**Computed formation energy, mean nearest-neighbour distance and effective hole mass for crystals of space group I-4**

Using PBEsol as implemented in Quantum ESPRESSO 7.5, we computed the formation energy, mean nearest-neighbour distance and effective hole mass of 13 crystals of space group I-4. The table below summarizes these values.

<table>
<tr><th>crystal</th><th>formation energy (eV/atom)</th><th>mean nearest-neighbour distance (Å)</th><th>hole mass (mₑ)</th></tr>
<tr><td>BPSe4</td><td>-0.0800</td><td>2.0848</td><td>0.371</td></tr>
<tr><td>GaInTe5</td><td>-0.1973</td><td>2.7381</td><td>0.282</td></tr>
<tr><td>MgCdGe2P4</td><td>-0.1976</td><td>2.3821</td><td>0.247</td></tr>
<tr><td>GaCu2BSe4</td><td>-0.2822</td><td>2.1974</td><td>0.338</td></tr>
<tr><td>MgZnSiGeP4</td><td>-0.2931</td><td>2.3114</td><td>0.323</td></tr>
<tr><td>AlGaIn2P4</td><td>-0.3470</td><td>2.4073</td><td>0.216</td></tr>
<tr><td>Mg2SiGeP4</td><td>-0.3580</td><td>2.3297</td><td>0.335</td></tr>
<tr><td>Zn5Te4Se</td><td>-0.4383</td><td>2.5384</td><td>0.190</td></tr>
<tr><td>GaInB2N4</td><td>-0.5699</td><td>1.7118</td><td>1.083</td></tr>
<tr><td>Ga2HgS4</td><td>-0.5895</td><td>2.3227</td><td>0.370</td></tr>
<tr><td>AlGaAg2S4</td><td>-0.6456</td><td>2.3273</td><td>0.522</td></tr>
<tr><td>ZrTiS4</td><td>-1.1351</td><td>2.2801</td><td>2.045</td></tr>
<tr><td>ZrHf2TiO8</td><td>-3.4791</td><td>1.9753</td><td>1.585</td></tr>
</table>

- The mean nearest-neighbour distance ranges from 1.7118 Å for GaInB2N4 up to 2.7381 Å for GaInTe5.
- Crystals with a larger effective hole mass tend to have a smaller mean nearest-neighbour distance.
- The trend does not hold for AlGaAg2S4 and GaCu2BSe4. Although the effective hole mass of AlGaAg2S4, 0.522 mₑ, is larger than that of GaCu2BSe4, 0.338 mₑ, its mean nearest-neighbour distance is larger, at 2.3273 Å against 2.1974 Å.